**Calculated surface energy and minimum direct gap of films with (11-20) faces**

Using SIESTA 5.4.2 with PBE, we obtained the surface energy and minimum direct gap of 8 films with (11-20) faces, listed below.

| crystal | crystal structure | film | surface energy (J/m²) | minimum direct gap (eV) |
|---|---|---|---|---|
| AlInAsP(11-20) | R3m | 6.2 Å | 0.622 | 0.518 |
| In2SbP(11-20) | R3m | 6.7 Å | 0.435 | 0.668 |
| GaCuSeS(11-20) | P3m1 | 5.9 Å | 0.207 | 0.829 |
| AlIn2SbAs2(11-20) | P3m1 | 4.4 Å | 0.356 | 1.679 |
| Zn3Cd2Te2S3(11-20) | R3m | 6.3 Å | 0.239 | 1.909 |
| MgZn3Te2S2(11-20) | P3m1 | 10.4 Å | 0.267 | 1.925 |
| CdS(11-20) | wurtzite | 4.1 Å | 0.327 | 2.567 |
| Mg4CdS5(11-20) | R3m | 8.1 Å | 0.574 | 2.832 |

Among these crystals, AlInAsP(11-20) has the highest surface energy (0.622 J/m²) and GaCuSeS(11-20) the lowest (0.207 J/m²). Across these crystals, the surface energy gives little guide to the minimum direct gap. On average, the surface energy is 0.471 J/m² for the 3 crystals that contain indium and 0.323 J/m² for the others.